Mean nearest-neighbour distance and Fermi velocity of crystals of space group P-6m2

The values in the following table are mean nearest-neighbour distance and Fermi velocity for 16 crystals of space group P-6m2, all computed with LDA in GPAW.

```
crystal	mean nearest-neighbour distance (Å)	mean Fermi velocity (×10⁵ m/s)
MgSiN2	1.840	2.111
TiBPN	1.880	5.779
WBC	1.911	5.125
CdSiN2	1.918	4.456
TiTaN2	2.132	3.957
HfWN2	2.172	2.887
HfNbN2	2.212	3.708
NiPtRu2	2.539	3.216
TaRuGe	2.566	5.953
NbRuGe	2.566	5.778
TiMoGe2	2.602	3.758
Cu2AgSn	2.636	8.731
TiGa2Ag	2.718	3.762
Al3Ag	2.777	10.750
Ag3Bi	2.843	8.845
BaAgAs	2.867	2.014
```

The largest mean nearest-neighbour distance in the table belongs to BaAgAs (2.867 Å), the smallest to MgSiN2 (1.840 Å). Fermi velocity and mean nearest-neighbour distance do not appear to be connected in any clear way here. A pair close in Fermi velocity but not in mean nearest-neighbour distance is TiBPN and NbRuGe: Fermi velocity 5.779 ×10⁵ m/s and 5.778 ×10⁵ m/s, mean nearest-neighbour distance 1.880 Å and 2.566 Å.